Here are 9 crystals that contain sodium. Their static permittivity, elastic constant C44 and electronic permittivity were calculated with r2SCAN in the unnamed code.

```
crystal            static relative permittivity  C44 (GPa)  electronic relative permittivity
NaTaO3 (R3c)                               90.6       66.5                             4.610
NaNbO3 (R3c)                               39.3       41.0                             4.773
NaNbO3 (R-3)                               14.1       31.1                             3.746
NaLiNb2O6 (R3)                             33.8       25.6                             4.767
NaMgAs (P4/nmm)                            15.9       16.8                             6.661
NaLiTe (P4/nmm)                            10.0       15.7                             4.631
K2Na3Cl5 (I4/mmm)                           8.1        9.0                             2.333
Na3CuBr4 (P-43m)                            4.3        4.3                             2.690
Na3CuI4 (P-43m)                             4.6        3.5                             3.023
```

A higher static permittivity usually goes with a higher elastic constant C44. One exception is NaLiNb2O6. Its static permittivity is higher than that of NaNbO3 (R-3) (33.8 vs 14.1), but its elastic constant C44 is lower (25.6 GPa vs 31.1 GPa). At 66.5 GPa, the elastic constant C44 of NaTaO3 is the highest here. The elastic constant C44 of Na3CuI4, 3.5 GPa, is the lowest. The 4 crystals that contain oxygen have a mean elastic constant C44 of 41.0 GPa, the others 9.9 GPa.